Films with (100) faces that contain oxygen: electron affinity, band gap and mean nearest-neighbour distance

For 20 films with (100) faces that contain oxygen, the electron affinity, band gap and mean nearest-neighbour distance are given in the following table. The values were obtained from calculations with PBEsol in Quantum ESPRESSO.

| crystal | crystal structure | film | electron affinity (eV) | band gap (eV) | mean nearest-neighbour distance (Å) |
|---|---|---|---|---|---|
| LaGaO3(100) | Pnma | 8.3 Å | 3.361 | 2.673 | 2.024 |
| Sb2PClO(100) | P4/nmm | 7.8 Å | 4.263 | 0.518 | 2.394 |
| Mg4ZnO5(100) | C2/m | 12.9 Å | 4.057 | 0.252 | 2.000 |
| BaSrTiO4(100) | I4mm | 9.8 Å | 2.097 | 1.708 | 2.125 |
| KLaTi2O6(100) | I-42m | 8.2 Å | 3.811 | 2.338 | 1.994 |
| HfO2(100) | P4_2/nmc | 3.6 Å | 2.176 | 3.926 | 1.981 |
| HfNbO4(100) | P-42_1m | 9.6 Å | 3.992 | 0.415 | 1.953 |
| MgZn3O4(100) | Imm2 | 8.6 Å | 4.126 | 1.283 | 1.944 |
| AlInO3(100) | C2/m | 12.6 Å | 4.150 | 2.552 | 1.849 |
| CsCuO(100) | Cmcm | 5.9 Å | 1.205 | 0.730 | 2.148 |
| Hf3SiO8(100) | Cmmm | 9.9 Å | 4.578 | 1.837 | 1.904 |
| ZrTiO4(100) | C2/m | 18.2 Å | 4.297 | 3.058 | 1.908 |
| TaNO(100) | C2/m | 18.7 Å | 4.673 | 2.194 | 1.933 |
| ZrHfO4(100) | Cmmm | 13.7 Å | 3.732 | 3.680 | 2.015 |
| HfTiO4(100) | C2/m | 10.1 Å | 3.658 | 2.328 | 1.938 |
| ScNbO4(100) | Pmn2_1 | 10.2 Å | 4.421 | 2.506 | 1.902 |
| GeO2(100) | – | 11 Å, O at the surface | 6.256 | 2.070 | 1.858 |
| Ta3P3Se2O13(100) | – | 10 Å, Se at the surface | 4.745 | 0.803 | 1.700 |
| ZrO2(100) | P4_2/nmc | 7.2 Å | 2.457 | 3.421 | 2.008 |
| HfSnO4(100) | Cmmm | 13.5 Å | 6.038 | 1.481 | 2.021 |

The smallest band gap in this set, 0.252 eV, belongs to Mg4ZnO5(100), and the largest band gap, 3.926 eV, belongs to HfO2(100). A clear link between band gap and electron affinity is not apparent in this set of crystals.